Calculated band gap and effective electron mass are given for 12 crystals of space group Cm, using PBE as implemented in CP2K. Geometry relaxation had been carried out with PBEsol before these calculations.

\begin{tabular}{lrr}
\hline
crystal & band gap (eV) & electron mass (mₑ) \\
\hline
Sc3InO6 & 3.573 & 0.700 \\
ScAl4InN6 & 2.633 & 0.297 \\
Ti2SnPb3O9 & 2.126 & 1.296 \\
Hf2N2O & 1.945 & 1.258 \\
Zn5CdSe3S3 & 1.457 & 0.131 \\
Y2ScInN4 & 0.961 & 0.373 \\
YScGaN3 & 0.803 & 0.298 \\
Cd3Te2Se & 0.629 & 0.060 \\
Si13Ge & 0.609 & 0.262 \\
InAlSb2 & 0.534 & 0.046 \\
Cd6TeSe2S3 & 0.431 & 0.085 \\
Y2Sc3AlN6 & 0.327 & 0.235 \\
\hline
\end{tabular}

A larger band gap mostly goes with a larger effective electron mass, though not in every case. For Cd3Te2Se and Y2Sc3AlN6, the trend is reversed: 0.629 eV against 0.327 eV in band gap, but 0.060 mₑ against 0.235 mₑ in effective electron mass, so the effective electron mass of Cd3Te2Se is smaller. With 1.296 mₑ, the effective electron mass of Ti2SnPb3O9 is the largest in the set. At the other end, InAlSb2 has 0.046 mₑ. Among the 3 crystals that contain oxygen, the mean effective electron mass is 1.085 mₑ. For all others it is 0.199 mₑ.